Computed volume per atom, maximum zone-centre phonon frequency without LO shift, density and bulk modulus for crystals of space group Pm-3m

Calculated with PBEsol in the unnamed plane-wave code, the volume per atom, maximum zone-centre phonon frequency without LO shift, density and bulk modulus of 10 crystals of space group Pm-3m are collected in the table below.

| crystal | volume per atom (Å³) | max. phonon at Γ, no LO shift (cm⁻¹) | density (g/cm³) | bulk modulus (GPa) |
|---|---|---|---|---|
| In8Ag3Au | 23.48 | 153.35 | 8.48 | 59 |
| Lu4Bi3P | 26.74 | 160.91 | 10.54 | 68 |
| Ba3GaO | 30.59 | 164.37 | 5.40 | 37 |
| Sr3GaO | 26.06 | 240.85 | 4.44 | 42 |
| Ca3GaO | 21.27 | 297.18 | 3.22 | 55 |
| Pd3PtSi8 | 15.88 | 378.66 | 6.44 | 148 |
| CoPd3Si8 | 14.83 | 395.94 | 5.62 | 153 |
| TiMo3N4 | 9.74 | 455.56 | 8.35 | 347 |
| Ta3NbC4 | 10.96 | 616.80 | 12.95 | 339 |
| V3CdN | 12.45 | 668.12 | 7.45 | 213 |

Of all entries, V3CdN shows the highest maximum zone-centre phonon frequency without LO shift and In8Ag3Au the lowest, with 668.12 cm⁻¹ and 153.35 cm⁻¹ respectively. The maximum zone-centre phonon frequency without LO shift and the volume per atom tend to move in opposite directions: crystals with a higher maximum zone-centre phonon frequency without LO shift mostly show a smaller volume per atom. The tendency does not hold for Ba3GaO and In8Ag3Au. Of the two, Ba3GaO has the higher maximum zone-centre phonon frequency without LO shift (164.37 cm⁻¹ against 153.35 cm⁻¹), while its volume per atom is larger: 30.59 Å³ against 23.48 Å³. On average, the maximum zone-centre phonon frequency without LO shift is 234.13 cm⁻¹ for the 3 crystals that contain gallium and 404.19 cm⁻¹ for the rest.